Calculations with HSE06 in VASP 6.6.1 supplied the band gap, reflectance at 589 nm and refractive index at 193 nm for the 10 crystals of four elements listed here.

| crystal | structure | band gap (eV) | reflectance at 589 nm (%) | refractive index at 193 nm |
|---|---|---|---|---|
| MgBeGe2P4 | I-4 | 1.968 | 27.15 | 2.179 |
| MgBe3Ge4P8 | C2 | 1.762 | 27.03 | 2.321 |
| Sc2CuAgS4 | P222_1 | 2.449 | 18.71 | 2.034 |
| ZrGe2SnO6 | P4/mmm | 2.521 | 18.68 | 1.857 |
| AlGaTeS2 | Imm2 | 2.948 | 18.04 | 2.603 |
| SrCaTi2O6 | P4/mmm | 3.362 | 14.24 | 2.222 |
| K2TaNbO6 | R3m | 3.632 | 12.88 | 2.314 |
| Rb2KNb3O9 | P3m1 | 4.102 | 12.71 | 2.524 |
| Sr2TaAlO6 | Fm-3m | 5.212 | 10.65 | 2.971 |
| Sr2ZrSnO6 | P4/mmm | 4.360 | 9.77 | 2.474 |

The reflectance at 589 nm ranges from 9.77 % for Sr2ZrSnO6 to 27.15 % for MgBeGe2P4. As a rule, though not without exceptions, the reflectance at 589 nm falls as the band gap rises.

The tendency does not hold everywhere. For MgBeGe2P4, the band gap is 1.968 eV, above the 1.762 eV of MgBe3Ge4P8, but the reflectance at 589 nm of MgBeGe2P4, 27.15 %, is higher than that of MgBe3Ge4P8, 27.03 %. A mean reflectance at 589 nm of 24.29 % is found for the 3 entries that contain germanium, compared with 13.86 % for the rest. It should be kept in mind that such calculations say nothing about whether every one of these crystals can be synthesised. Some are known only as theoretical structures.